Calculated maximum zone-centre phonon frequency without LO shift and basal-plane product of resistivity and mean free path are given for 10 crystals that contain bismuth. The calculations were done with PBE in VASP.

```
crystal	structure	max. phonon at Γ, no LO shift (cm⁻¹)	basal-plane product of resistivity and mean free path (×10⁻¹⁶ Ω m²)
TlBi2	P6/mmm	71	12.753
HgBi2	P6/mmm	82	12.295
CdBi2	P6/mmm	77	10.707
PdBi	NiAs type	169	9.970
NiAuSnBi	P3m1	182	9.874
PtBi	NiAs type	159	9.089
Cu2SnBi	P-6m2	196	9.049
CuBi	NiAs type	186	8.667
RhBi	NiAs type	189	8.494
AgBi2	R-3m	109	8.259
```

At the top of the range in basal-plane product of resistivity and mean free path stands TlBi2, with 12.753 ×10⁻¹⁶ Ω m². At the bottom stands AgBi2, with 8.259 ×10⁻¹⁶ Ω m². The maximum zone-centre phonon frequency without LO shift and the basal-plane product of resistivity and mean free path tend to move in opposite directions. A higher maximum zone-centre phonon frequency without LO shift is mostly found with a smaller basal-plane product of resistivity and mean free path. One exception is NiAuSnBi compared with AgBi2: NiAuSnBi has the higher maximum zone-centre phonon frequency without LO shift of the two (182 cm⁻¹ against 109 cm⁻¹), yet its basal-plane product of resistivity and mean free path is larger (9.874 ×10⁻¹⁶ Ω m² against 8.259 ×10⁻¹⁶ Ω m²).